### The effective electron mass and band gap of sheets that contain sulfur from calculation

We calculated the effective electron mass and band gap of 20 sheets that contain sulfur with r2SCAN+D3(BJ), using the unnamed code, and collected the results in the table below.

| crystal | form | electron mass (mₑ) | band gap (eV) |
|---|---|---|---|
| As2Te2S | 2 layers | 0.09 | 0.973 |
| LuBiS2O | single layer | 0.13 | 0.988 |
| Sb6Te4Se4S | single layer | 0.14 | 0.892 |
| GaIn3Se3S | single layer | 0.20 | 2.076 |
| SiSeS | single layer | 0.25 | 1.040 |
| InSbS | single layer | 0.27 | 2.171 |
| GeSnS4 | 2 layers | 0.27 | 1.594 |
| Ga4Se3S | single layer | 0.28 | 2.542 |
| WS2 | 3 layers | 0.30 | 1.315 |
| W2MoSeS5 | single layer | 0.38 | 1.844 |
| SnS2 | 3 layers | 0.41 | 1.835 |
| WMoSe3S | 4 layers | 0.45 | 0.582 |
| Mo2SeS3 | 2 layers | 0.47 | 1.010 |
| GaS | 2 layers | 0.51 | 2.385 |
| Mo3TeSeS4 | 3 layers | 0.52 | 0.496 |
| ZrHf2TiS8 | 2 layers | 0.60 | 0.925 |
| NbReMoS6 | 2 layers | 0.68 | 0.844 |
| Cu2SO4 | 3 layers | 0.77 | 1.789 |
| Pt2Sn3S10 | 2 layers | 0.90 | 1.734 |
| Nb2SeS3Br4 | 3 layers | 0.97 | 1.499 |

No clear relation between the band gap and the effective electron mass was found in this table. The extremes of the effective electron mass were 0.97 mₑ for Nb2SeS3Br4 and 0.09 mₑ for As2Te2S.